## Calculated effective electron mass and minimum direct gap of crystals that contain silicon

The table below lists the effective electron mass and minimum direct gap of 14 crystals that contain silicon, calculated with LAK in VASP. All calculations were performed on structures that had been relaxed beforehand with r2SCAN. Unlike the other columns, the mean atomic mass is derived from the formula alone and was not calculated.

\begin{tabular}{lrrr}
\hline
crystal & electron mass (mₑ) & minimum direct gap (eV) & mean atomic mass (u) \\
\hline
Si5GeN8 (Cc) & 0.484 & 5.30 & 23.22 \\
LiGaSiO4 (C2/m) & 0.432 & 4.63 & 24.11 \\
Hf2SiSnO8 (I-4m2) & 0.576 & 4.41 & 52.65 \\
HfSiO4 (I4\_1md) & 1.427 & 4.11 & 45.10 \\
Zn4Si3GeN8 (P1) & 0.316 & 4.03 & 33.15 \\
Tl6SiGeF14 (Cmmm) & 0.489 & 3.96 & 72.41 \\
SnSiO4 (P-6m2) & 0.568 & 3.64 & 35.13 \\
Zr3SiO8 (P2/m) & 0.757 & 3.33 & 35.81 \\
TiSiGe2O8 (Cmmm) & 1.546 & 2.46 & 29.10 \\
ZrSi2GeO8 (Pm) & 0.796 & 2.23 & 29.00 \\
Zr3SiO8 (Pmmm) & 0.924 & 2.06 & 35.81 \\
TiSi2GeO8 (Pm) & 1.181 & 1.99 & 25.39 \\
Mg3Si2GeN6 (P31m) & 0.295 & 1.74 & 23.81 \\
Si4Ge5Sn (Cm) & 0.262 & 1.05 & 59.42 \\
\hline
\end{tabular}

The effective electron mass and the mean atomic mass do not appear to be related in any systematic way here. With an effective electron mass of 0.484 mₑ, Si5GeN8 is close to Tl6SiGeF14 (0.489 mₑ). Their mean atomic masses, however, are clearly different: 23.22 u for Si5GeN8 and 72.41 u for Tl6SiGeF14. The 9 crystals that contain oxygen have a mean effective electron mass of 0.912 mₑ, compared with 0.369 mₑ for the remaining ones.